The density and mean nearest-neighbour distance below were calculated for 13 crystals that contain barium with SevenNet-0, using SevenNet. Unlike the other columns, mean atomic mass is taken from the formula rather than calculated.

<table>
<tr><th>crystal</th><th>density (g/cm³)</th><th>mean atomic mass (u)</th><th>mean nearest-neighbour distance (Å)</th></tr>
<tr><td>BaSn2 (CdI2 type)</td><td>5.6</td><td>125</td><td>3.163</td></tr>
<tr><td>Ba2TeO (R-3m)</td><td>5.5</td><td>105</td><td>3.058</td></tr>
<tr><td>Ba2ZrHfS3O3 (Cmmm)</td><td>5.6</td><td>69</td><td>2.445</td></tr>
<tr><td>BaSrHf2O6 (P4/mmm)</td><td>7.8</td><td>68</td><td>2.249</td></tr>
<tr><td>Ba3HfSn2O9 (P4/mmm)</td><td>7.3</td><td>65</td><td>2.266</td></tr>
<tr><td>BaSnSO2 (P4/mmm)</td><td>5.8</td><td>64</td><td>2.396</td></tr>
<tr><td>Ba2TaAsO6 (P4/mmm)</td><td>7.2</td><td>63</td><td>2.194</td></tr>
<tr><td>Ba2CeZrO6 (P4/mmm)</td><td>6.0</td><td>60</td><td>2.331</td></tr>
<tr><td>Ba3NbSn2O9 (P-3m1)</td><td>6.5</td><td>59</td><td>2.256</td></tr>
<tr><td>BaSrFeBiO6 (F-43m)</td><td>6.8</td><td>59</td><td>2.222</td></tr>
<tr><td>Ba3Ti2TaO9 (P-3m1)</td><td>6.8</td><td>56</td><td>2.185</td></tr>
<tr><td>Ba2TiSnO6 (P4mm)</td><td>6.3</td><td>54</td><td>2.158</td></tr>
<tr><td>BaLiF3 (cubic perovskite)</td><td>5.0</td><td>40</td><td>2.199</td></tr>
</table>

By and large, the crystals with the higher mean atomic mass are also those with the larger mean nearest-neighbour distance. Compare BaSrHf2O6 with Ba2CeZrO6. With 68 u, BaSrHf2O6 has the higher mean atomic mass (against 60 u), yet its mean nearest-neighbour distance of 2.249 Å is smaller than the 2.331 Å of Ba2CeZrO6. The tendency also fails for Ba2TaAsO6 and Ba3NbSn2O9. Although the mean atomic mass of Ba2TaAsO6 is higher (63 u against 59 u), its mean nearest-neighbour distance is smaller (2.194 Å against 2.256 Å). The largest mean nearest-neighbour distance belongs to BaSn2 (3.163 Å), the smallest to Ba2TiSnO6 (2.158 Å).